Results on defect formation energy and outward shift of the neighbours for point defects in crystals that contain platinum

The table below lists defect formation energy and outward shift of the neighbours for 11 point defects in crystals that contain platinum, all calculated at the SevenNet-0 level with SevenNet 0.13.0.

```
crystal,crystal structure,defect,defect formation energy (eV),mean outward shift of neighbours (Å)
PtSeS,–,"Se vacancy, sheet, cell of 35 atoms",0.3,0.113
PtSn4,Ccce,"Sn vacancy, cell of 29 atoms",0.5,0.203
Fe2Ni3Pt3,Pmm2,"Pt-on-Fe antisite (site 2 of 2), cell of 32 atoms",0.5,0.048
Al3CuPt,P-3m1,"Cu vacancy, cell of 29 atoms",0.6,-0.048
Cu3Pt,Cu3Au type,"Cu vacancy, cell of 31 atoms",1.0,-0.020
PdPtSi,I-4m2,"Si-on-Pt antisite, +3% biaxial strain in the (001) plane, cell of 24 atoms",1.2,-0.034
FeNi6Pt,P4/mmm,"Fe vacancy, cell of 31 atoms",1.3,-0.020
KPt2S3,R-3m,"K vacancy, cell of 23 atoms",1.9,-0.017
InAgPt3O8,R3m,"O vacancy (site 2 of 4), cell of 25 atoms",2.0,-0.026
TiPtGe,R3m,"Ti vacancy, −0.5% biaxial strain in the (111) plane, cell of 23 atoms",2.1,0.018
Hf2AlPt2Sb,I-42d,"Hf-on-Pt antisite, cell of 24 atoms",4.5,0.125
```

Ranked by defect formation energy, the Hf-on-Pt antisite in Hf2AlPt2Sb stands at the top with 4.5 eV and the Se vacancy in PtSeS at the bottom with 0.3 eV. Here, outward shift of the neighbours seems unrelated to defect formation energy. The defects are neutral, and their energies are for atoms exchanged with the pure elements.